The following table reports calculated volume per atom and effective hole mass for 6 crystals of space group I-4m2 that contain phosphorus, obtained with r2SCAN+D3(BJ) in VASP 6.6.1. The column for the mean atomic mass contains values derived from the chemical formulae, not from the calculations.

```
crystal     mean atomic mass (u)  volume per atom (Å³)  hole mass (mₑ)
Al8Sb4As3P                  59.9                  25.4           0.237
GaIn2As2P                   80.0                  25.2           0.103
AlIn2As2P                   72.9                  25.2           0.175
Al8Sb4AsP3                  54.4                  24.7           0.254
AlGa4As4P                   63.7                  22.0           0.178
Al4GaAs3P2                  46.4                  21.6           0.283
```

Sorting the crystals by effective hole mass gives exactly the reverse of their order by mean atomic mass, without exception.

The calculations leave open whether all of the crystals considered can be made, as some of them exist only on paper.